Here are band gaps for 18 crystals that contain arsenic. The calculations used HSE06@PBE and were carried out in GPAW. Geometries were taken from a PBE relaxation done beforehand. The mean atomic mass is not a result of the calculations. It follows from the formula.

| crystal | mean atomic mass (u) | band gap (eV) |
|---|---|---|
| Ca2Li2SbAs (P4mm) | 48.45 | 1.4 |
| Al5Sb2As2P (Cm) | 55.92 | 1.6 |
| AlIn2AsP2 (Cm) | 65.58 | 1.4 |
| Ba3Zn3As2TeO14 (P321) | 48.24 | 4.2 |
| YGaAs2 (P3m1) | 77.12 | 0.7 |
| Ba2Cd2BiAsF2 (P4mm) | 102.67 | 1.1 |
| Al4As3P (P3m1) | 45.46 | 2.3 |
| AlGa2AsP2 (Imm2) | 50.55 | 2.2 |
| Al3GaIn2As6 (Cm) | 69.15 | 1.2 |
| BAs (zinc blende) | 42.87 | 1.9 |
| Au2SbAsO8 (C2) | 59.88 | 3.5 |
| AlGaIn2As4 (Fmm2) | 78.25 | 0.8 |
| AsPO5 (Cc) | 26.56 | 4.7 |
| LiMgAs (half-Heusler) | 35.39 | 2.0 |
| Ga6AsN5 (P31m) | 46.94 | 1.8 |
| Sr3BAsO3 (P6_3/mmc) | 49.57 | 2.7 |
| Al3As2P (P3m1) | 43.63 | 2.1 |
| K4ZnBiAs (R3m) | 72.24 | 1.0 |

Where the band gap is larger, the mean atomic mass is usually lower. Compare Au2SbAsO8 with BAs. The band gap of Au2SbAsO8, 3.5 eV, is larger than the 1.9 eV of BAs. The mean atomic mass of Au2SbAsO8, 59.88 u, is higher than the 42.87 u of BAs. This goes against the tendency. The 4 crystals that contain oxygen have a mean band gap of 3.8 eV. The others have a mean of 1.5 eV. The band gap ranges from 0.7 eV for YGaAs2 to 4.7 eV for AsPO5.

The data do not establish that all of these crystals can be made. A number of them have only been calculated.